# Mean nearest-neighbour distance and bulk modulus across crystals that contain arsenic

The table lists 11 crystals that contain arsenic with their mean nearest-neighbour distance and bulk modulus. All values come from PBEsol calculations run in VASP.

```
crystal              mean nearest-neighbour distance (Å)  bulk modulus (GPa)
RbMg4As2P (P4/mmm)                                  2.76                  29
BaPb2As2 (P-3m1)                                    2.97                  37
In3Sb2As (Imm2)                                     2.70                  46
ZnNiAs2Te2 (Pmn2_1)                                 2.39                  54
Al4Sb3As (P-4m2)                                    2.60                  58
In4As3P (Pmm2)                                      2.60                  58
MgHg2AsP (P3m1)                                     2.70                  61
ZnSnAsP (P3m1)                                      2.45                  62
In3AsP2 (P-4m2)                                     2.57                  63
Ga2AgAsS2 (I-4m2)                                   2.38                  70
Ga4AsP3 (Pm)                                        2.36                  81
```

- The bulk modulus and the mean nearest-neighbour distance tend to go opposite ways. A higher bulk modulus usually comes with a smaller mean nearest-neighbour distance. There can be exceptions.
- Compare MgHg2AsP with ZnNiAs2Te2. The bulk modulus is 61 GPa for MgHg2AsP and 54 GPa for ZnNiAs2Te2. The mean nearest-neighbour distance is 2.70 Å for MgHg2AsP and 2.39 Å for ZnNiAs2Te2. So here the trend breaks, since the mean nearest-neighbour distance of MgHg2AsP is larger.
- In the table, Ga4AsP3 has the highest bulk modulus. That value is 81 GPa. At the other end sits RbMg4As2P, with 29 GPa.